# Lattice parameter a and formation energy of crystals of space group Im-3m that contain nickel

This table gives calculated values of lattice parameter a and formation energy for 11 crystals of space group Im-3m that contain nickel. The calculations were done with PBEsol in Quantum ESPRESSO.

| crystal | a (Å) | formation energy (eV/atom) |
|---|---|---|
| Ti4Ni7Ge6 | 7.625 | -0.574 |
| Mn3FeNi12 | 7.007 | -0.094 |
| Y3Al4Ni | 6.899 | -0.189 |
| Sc3Al4Ni | 6.506 | -0.339 |
| ScAl4Ni3 | 6.009 | -0.303 |
| Al3Ni4Sn | 5.870 | -0.472 |
| Ni3Ru5 | 5.842 | 0.399 |
| Al4Ni3Rh | 5.800 | -0.729 |
| Mn3AlNi4 | 5.733 | -0.143 |
| MnAl3Ni4 | 5.718 | -0.499 |
| Mn3Ni5 | 5.667 | 0.026 |

For these crystals, the lattice parameter a and the formation energy do not appear to be related in any clear way.